Lattice parameter b and mean nearest-neighbour distance for a set of crystals of space group Pm that contain selenium

The following table collects the calculated lattice parameter b and mean nearest-neighbour distance of 13 crystals of space group Pm that contain selenium. The calculations were carried out in VASP at the PBE+D3(BJ) level. The column of mean atomic masses does not derive from the calculations. It follows from the composition given by the formula.

| crystal | b (Å) | mean nearest-neighbour distance (Å) | mean atomic mass (u) |
|---|---|---|---|
| Ti4Te2Se3S3 | 3.43 | 2.51 | 64.98 |
| Bi2Sb2TeSe5 | 4.13 | 2.88 | 118.39 |
| NbW3Te5Se3 | 3.40 | 2.64 | 126.61 |
| Hf2Sn2Se5S3 | 3.69 | 2.60 | 90.45 |
| Pt4Te2Se3S3 | 3.77 | 2.49 | 114.05 |
| YTaSe6 | 3.63 | 2.60 | 92.96 |
| NbWMo2Se5S3 | 3.27 | 2.46 | 79.97 |
| BiSb3Te4Se2 | 4.22 | 2.95 | 124.26 |
| TaMo3Se3S5 | 3.24 | 2.44 | 72.17 |
| ZrV3Te2Se6 | 3.45 | 2.54 | 81.09 |
| Re4Te5Se3 | 3.34 | 2.61 | 134.98 |
| Re3MoSe3S5 | 3.10 | 2.42 | 87.65 |
| Pt2Re2TeSe7 | 3.24 | 2.52 | 120.25 |

Crystals with a larger mean nearest-neighbour distance tend to have a higher mean atomic mass as well. Of Ti4Te2Se3S3 and Re3MoSe3S5, it is Ti4Te2Se3S3 that has the larger mean nearest-neighbour distance (2.51 Å, against 2.42 Å for Re3MoSe3S5). Its mean atomic mass, however, is lower: 64.98 u against 87.65 u. Although the mean nearest-neighbour distance of YTaSe6 (2.60 Å) is close to that of Re4Te5Se3 (2.61 Å), their mean atomic mass differs markedly: 92.96 u against 134.98 u. The mean nearest-neighbour distance ranges from 2.42 Å for Re3MoSe3S5 to 2.95 Å for BiSb3Te4Se2.